Listed in this table are 13 germanium vacancies in crystals that contain germanium, together with their defect formation energy and outward shift of the neighbours. All values were calculated with PBE using GPAW.

```
crystal   crystal structure                                             defect  defect formation energy (eV)  mean outward shift of neighbours (Å)
Ge2SnTe3                 Cm         Ge vacancy (site 1 of 2), cell of 23 atoms                           0.5                                   0.1
WGe2                 I4/mmm                       Ge vacancy, cell of 26 atoms                           1.3                                   0.0
GeP                       –  Ge vacancy (site 3 of 3), sheet, cell of 35 atoms                           1.6                                  -0.7
Ge                 P4_32_12         Ge vacancy (site 1 of 2), cell of 23 atoms                           1.9                                   0.3
SiGe3                  P3m1         Ge vacancy (site 3 of 6), cell of 31 atoms                           2.2                                  -0.2
SiGe15                 P3m1       Ge vacancy (site 10 of 15), cell of 47 atoms                           2.2                                  -0.4
Si3Ge4Sn               P3m1         Ge vacancy (site 4 of 4), cell of 31 atoms                           2.9                                  -0.2
Si13Ge3                 R3m         Ge vacancy (site 3 of 3), cell of 31 atoms                           2.9                                  -0.1
Si3Ge5                 P3m1         Ge vacancy (site 2 of 5), cell of 31 atoms                           3.0                                  -0.2
SiGe                     Cm         Ge vacancy (site 6 of 6), cell of 35 atoms                           3.0                                  -0.3
SiGe2                  P3m1         Ge vacancy (site 7 of 8), cell of 35 atoms                           3.1                                  -0.3
Si2GeC3                P3m1                       Ge vacancy, cell of 23 atoms                           5.9                                   0.2
SiGe5N8                 I-4         Ge vacancy (site 1 of 2), cell of 27 atoms                           7.6                                   0.0
```

Within this set of crystals, the outward shift of the neighbours shows no evident dependence on the defect formation energy. At the upper end of the range in outward shift of the neighbours stands the Ge vacancy in Ge, with 0.3 Å. At the lower end stands the Ge vacancy in GeP, with -0.7 Å.

The energies given here are for neutral defects and assume exchange of atoms with the pure elements.